## Calculated band gaps for crystals of four elements

For 10 crystals of four elements, the table reports the band gaps, computed at the PBEsol level in PySCF. The crystal structures were relaxed beforehand with HSE06. Unlike the other columns, the mean atomic mass is obtained from the formula alone.

| crystal | structure | band gap (eV) | mean atomic mass (u) |
|---|---|---|---|
| Sr2ZrHfO6 | I4/m | 3.80 | 54.1 |
| CaTaNO2 | P4mm | 1.90 | 53.4 |
| Cd2SiGeP4 | I-4 | 1.30 | 56.2 |
| Al2GaAg3S6 | P31m | 1.28 | 53.3 |
| AlGaAsP | Pmm2 | 1.21 | 50.7 |
| RhIr3Sb4Se4 | R3 | 1.03 | 123.5 |
| AlGa2Ag3S6 | P31m | 0.92 | 56.9 |
| AlGaIn2N4 | Cmmm | 0.66 | 47.8 |
| GaInAsP | Pmm2 | 0.16 | 72.6 |
| GaBAsP | Pmm2 | 0.00 | 46.6 |

In this table, the mean atomic mass and the band gap show no clear relation. Sr2ZrHfO6 and CaTaNO2 differ little in the mean atomic mass, at 54.1 u and 53.4 u, but their band gap, 3.80 eV and 1.90 eV, is distinctly different.

For the 6 crystals that contain gallium, the band gap averages 0.70 eV. The other crystals average 2.01 eV. Values of the band gap lie between 0.00 eV, for GaBAsP, and 3.80 eV, for Sr2ZrHfO6.